### Net spin moment per atom and band gap on the k-point mesh across crystals of space group P2_1

Calculations with r2SCAN, run in VASP, supply the net spin moment per atom and band gap on the k-point mesh of the 8 crystals of space group P2_1 in the table. Before these calculations, the crystal structures had been relaxed with PBE+U. A gap below 0.1 eV counts as zero. The formula alone determines the mean atomic mass, so this column is not a calculated result.

<table>
<tr><th>crystal</th><th>net moment per atom (μB)</th><th>mean atomic mass (u)</th><th>gap on the k-point mesh (eV)</th></tr>
<tr><td>MnTlOF3</td><td>0.000</td><td>55.4</td><td>0.0</td></tr>
<tr><td>TlNiOF3</td><td>0.000</td><td>56.0</td><td>0.0</td></tr>
<tr><td>Sr2Ni2GeO7</td><td>0.000</td><td>39.8</td><td>1.2</td></tr>
<tr><td>Ca3TiCo2O8</td><td>0.001</td><td>29.6</td><td>0.1</td></tr>
<tr><td>Sr2MnIn3O8</td><td>0.286</td><td>50.2</td><td>1.0</td></tr>
<tr><td>YMgV2O6</td><td>0.300</td><td>31.1</td><td>0.3</td></tr>
<tr><td>Sr2FeCuF9</td><td>0.308</td><td>35.8</td><td>1.3</td></tr>
<tr><td>LiMnOF3</td><td>0.500</td><td>22.5</td><td>1.4</td></tr>
</table>

As a rule, the crystals with the larger net spin moment per atom also show the larger band gap on the k-point mesh. Compare Ca3TiCo2O8 with Sr2Ni2GeO7: the net spin moment per atom of Ca3TiCo2O8, 0.001 μB, exceeds that of Sr2Ni2GeO7, 0.000 μB, yet the band gap on the k-point mesh of Ca3TiCo2O8, 0.1 eV, is smaller than the 1.2 eV of Sr2Ni2GeO7.